# Lattice parameter a, formation energy and Fermi velocity of crystals with the zinc-blende structure that contain antimony

The table below lists lattice parameter a, formation energy and Fermi velocity for 6 crystals with the zinc-blende structure that contain antimony. All values were calculated with PBE in VASP.

```
crystal   a (Å)  formation energy (eV/atom)  mean Fermi velocity (×10⁵ m/s)
PdSb     6.0099                       -0.05                           7.770
NiSb     5.7077                        0.18                           6.626
CdSb     6.5406                        0.18                           5.753
BiSb     7.1442                        0.23                           5.163
GeSb     6.4569                        0.29                           4.349
NaSb     6.9893                        0.60                           2.961
```

Fermi velocity and lattice parameter a mostly move in opposite directions. Where the Fermi velocity is higher, the lattice parameter a is usually smaller. PdSb and NiSb go against this. PdSb has the higher Fermi velocity, 7.770 ×10⁵ m/s against 6.626 ×10⁵ m/s. Yet its lattice parameter a is larger, 6.0099 Å against 5.7077 Å. The lattice parameter a of BiSb is the largest here, 7.1442 Å. The lattice parameter a of NiSb is the smallest, 5.7077 Å.